Listed below are 6 silver-doped crystals together with their maximum gap near the Fermi level and change in volume per atom. Each value is the result of a PBE calculation performed in CP2K.

| crystal | crystal structure | defect | max. gap near the Fermi level (eV) | change in volume (%) |
|---|---|---|---|---|
| HfSiO4 | F-43m | Ag-doped, cell of 24 atoms | 2.8 | -2.661 |
| PbTe | rock salt | Ag-doped, cell of 32 atoms | 0.5 | -2.098 |
| SrTiO3 | cubic perovskite | Ag-doped, cell of 40 atoms | 1.8 | -0.276 |
| Ca2AsCl | P3m1 | Ag-doped, +1.5% biaxial strain in the (0001) plane, cell of 36 atoms | 1.6 | 0.714 |
| HfTiO4 | F-43m | Ag-doped, cell of 24 atoms | 3.6 | 1.604 |
| CuP2 | P2_1/c | Ag-doped, cell of 24 atoms | 0.9 | 2.327 |

No clear relation between the maximum gap near the Fermi level and the change in volume per atom can be seen in this table. Of the crystals in the table, Ag-doped CuP2 has the largest change in volume per atom at 2.327 %, and Ag-doped HfSiO4 the smallest at -2.661 %.